## Calculated Grüneisen parameter, linear thermal expansion coefficient at 300 K and shear modulus of crystals of space group I-42d

Listed here are the Grüneisen parameter, linear thermal expansion coefficient at 300 K and shear modulus of 6 crystals of space group I-42d, each value calculated with PET-OMAD-S in UPET.

| crystal | Grüneisen parameter at 300 K | linear thermal expansion at 300 K (×10⁻⁶/K) | shear modulus (GPa) |
|---|---|---|---|
| TiAlN2 | 0.73 | 3 | 77.1 |
| GaAlP2 | 0.45 | 3 | 43.8 |
| Ga2BiP | 0.73 | 7 | 29.5 |
| AlCuTe2 | 0.80 | 7 | 21.3 |
| LiGaSe2 | 0.71 | 10 | 16.4 |
| LiAlTe2 | 0.86 | 13 | 11.1 |

In this table the highest shear modulus belongs to TiAlN2, with 77.1 GPa, and the lowest shear modulus to LiAlTe2, with 11.1 GPa. Where the linear thermal expansion coefficient at 300 K is larger, the shear modulus tends to be lower.